## A table of maximum atomic spin moment and density of states near the Fermi level for crystals that contain manganese

What the table holds is the maximum atomic spin moment and density of states near the Fermi level of 11 crystals that contain manganese, and every value comes from a PBE calculation run in VASP. One thing to keep in mind is that the structures were relaxed beforehand with a different method, PBEsol.

```
crystal,structure,max. spin moment of an atom (μB),DOS within 0.2 eV of the Fermi level (states/eV per atom)
MnAu2SnS4,I-42m,3.930,0.229
VMnSbAs,P3m1,2.775,0.713
MnOsSn,P6_3/mmc,3.124,0.845
MnAgBr2,R3m,3.910,0.444
NbMnC2,Amm2,0.962,0.510
Mn3CrTe4,P-3m1,3.524,0.868
MnCrP8,C2,0.986,0.280
MnFeGe2,P2_1,1.956,0.696
MnCo2Si,Heusler,2.936,0.295
VMnB,Fmmm,0.470,0.913
MnHg2Ge2,Fmmm,0.840,0.368
```

If we look down the density of states near the Fermi level column, VMnB has the highest density of states near the Fermi level, 0.913 states/eV per atom, while MnAu2SnS4 has the lowest density of states near the Fermi level, 0.229 states/eV per atom. Knowing the maximum atomic spin moment of one of these crystals wouldn't let us guess its density of states near the Fermi level with any confidence.